For 13 crystals of space group P2_1/c I calculated the band gap and effective electron mass with r2SCAN+D3(BJ), using VASP. The results are in the table. The mean atomic mass needs no calculation beyond the formula itself.

| crystal | band gap (eV) | electron mass (mₑ) | mean atomic mass (u) |
|---|---|---|---|
| H3CBr | 4.81 | 1.19 | 19 |
| P2S3 | 2.48 | 1.08 | 32 |
| H3CCl | 5.85 | 1.59 | 10 |
| H3CF | 7.66 | 1.04 | 7 |
| GeBr4 | 3.38 | 1.01 | 78 |
| AsS | 1.79 | 0.83 | 53 |
| SnBr4 | 2.98 | 0.73 | 88 |
| SnH20Se2C8Cl4 | 3.06 | 1.74 | 15 |
| P2Se3 | 1.95 | 0.97 | 60 |
| As2S3 | 2.14 | 1.05 | 49 |
| ZnSnN2 | 0.50 | 0.08 | 53 |
| ZnH10C10N2Cl4 | 2.45 | 4.29 | 14 |
| SbTeI | 1.14 | 0.23 | 125 |

Sorting by effective electron mass roughly reverses the order by mean atomic mass, since larger effective electron masses tend to come with lower mean atomic masses. An exception is H3CBr: its effective electron mass is larger than that of H3CF (1.19 mₑ against 1.04 mₑ), yet its mean atomic mass is higher (19 u against 7 u). I split the table: the 3 crystals that contain chlorine average 2.54 mₑ in effective electron mass, the remaining ones 0.82 mₑ. The effective electron mass ranges from 0.08 mₑ for ZnSnN2 to 4.29 mₑ for ZnH10C10N2Cl4. Going down the group in the series H3CF 1.04 mₑ, H3CCl 1.59 mₑ, H3CBr 1.19 mₑ, the effective electron mass neither rises nor falls all the way.